For 10 crystals that contain sulfur, we calculated the minimum direct gaps. The calculations used PBE+D3 and were carried out in GPAW. The atomic positions and cells come from an earlier relaxation with r2SCAN. No calculation was needed for the mean atomic mass. The chemical formula fixes it.

| crystal | mean atomic mass (u) | minimum direct gap (eV) |
|---|---|---|
| NaCuH2S2 (Pccm) | 25.45 | 1.666 |
| Na3SbSeS3 (R3m) | 45.74 | 1.776 |
| AgGaS2 (I-42d) | 60.43 | 1.081 |
| KBiS2 (R-3m) | 78.05 | 1.796 |
| Cd5PbS6 (Cm) | 80.13 | 1.676 |
| AlGaS3 (C2/m) | 38.58 | 1.593 |
| Zn2CdHgS4 (P3m1) | 71.50 | 0.711 |
| BiSI (Pnma) | 122.65 | 1.823 |
| Zn2CdHg2S5 (Imm2) | 80.47 | 0.651 |
| SnS2 (Fd-3m) | 60.94 | 1.312 |

The minimum direct gap spans a range from 0.651 eV for Zn2CdHg2S5 to 1.823 eV for BiSI. Sorting the crystals by minimum direct gap does not sort them by mean atomic mass in any recognisable way. Crystals that contain cadmium number 3 here. They have a mean minimum direct gap of 1.013 eV, while the others have one of 1.578 eV. Take KBiS2 and BiSI. Their minimum direct gap is almost equal, at 1.796 eV and 1.823 eV. Yet the mean atomic mass is 78.05 u for one and 122.65 u for the other.